This report covers 9 point defects in crystals that contain lithium. For each of them I calculated the distance to the site's neighbours and maximum gap near the Fermi level with r2SCAN in GPAW 26.7.0, and the table gives the values.

```
crystal,crystal structure,defect,mean distance to neighbours (Å),max. gap near the Fermi level (eV)
LiHS,Pmc2_1,"Sb-doped, cell of 24 atoms",1.70,1.93
LiH,rock salt,6.25% Ni,1.80,0.58
Na2LiAlH6,Fm-3m,"Zn-doped, cell of 40 atoms",1.89,2.29
RbLi2H3,P-3m1,12.5% Mg,2.07,3.00
CsLi3S2,P-3m1,"As-doped, cell of 36 atoms",2.48,1.93
Li2S,antifluorite,7.69% Cl,2.64,3.90
Li3NbS4,P-43m,"As-doped, cell of 32 atoms",2.70,2.03
LiBr,wurtzite,"Na-doped, cell of 36 atoms",2.78,5.51
LiI,rock salt,"Br-doped, cell of 32 atoms",2.87,4.90
```

As far as I can see, the distance to the site's neighbours tends to follow the maximum gap near the Fermi level: where the maximum gap near the Fermi level is larger, the distance to the site's neighbours is usually larger too. The trend fails for Zn-doped Na2LiAlH6 and As-doped CsLi3S2. Zn-doped Na2LiAlH6 leads in maximum gap near the Fermi level, 2.29 eV to 1.93 eV, and yet its distance to the site's neighbours of 1.89 Å is smaller than the 2.48 Å of As-doped CsLi3S2. I also found RbLi2H3 with 12.5% Mg and As-doped Li3NbS4 to go against the trend. The maximum gap near the Fermi level of RbLi2H3 with 12.5% Mg is larger, at 3.00 eV compared with 2.03 eV for As-doped Li3NbS4, but its distance to the site's neighbours is smaller, at 2.07 Å against 2.70 Å. I find the largest distance to the site's neighbours for Br-doped LiI, at 2.87 Å, and the smallest distance to the site's neighbours for Sb-doped LiHS, at 1.70 Å.